Crystals of space group P-4m2: formation energy and effective hole mass

For 11 crystals of space group P-4m2 we list here the formation energy and effective hole mass, which were obtained from calculations with LDA, carried out in SIESTA.

```
crystal,formation energy (eV/atom),hole mass (mₑ)
GaInN2,-0.614,0.17
GePbC2,1.103,0.17
ZnCdSe2,-0.535,0.18
LiIn3P2Te2,-0.376,0.22
B2PN,-0.624,0.26
Al3AgAs2Se2,-0.512,0.32
Ti2Pt2SiGe,-0.931,0.71
Ti2PdPtSiGe,-0.808,0.78
ScGaN2,-1.493,1.21
YGaN2,-1.290,1.32
Si2GeSnO8,-2.116,2.30
```

Comparing the formation energy with the effective hole mass, one finds that a higher formation energy goes with a smaller effective hole mass in most of the table. The tendency does not hold everywhere. Compared with GaInN2, LiIn3P2Te2 has the higher formation energy (-0.376 eV/atom against -0.614 eV/atom) but an effective hole mass that is larger, 0.22 mₑ against 0.17 mₑ. Averaged over the 3 crystals that contain silicon, the formation energy comes to -1.285 eV/atom, compared with -0.543 eV/atom for the remainder.

It should be kept in mind that such calculations say nothing about whether every one of these crystals can be made. Some exist only on paper.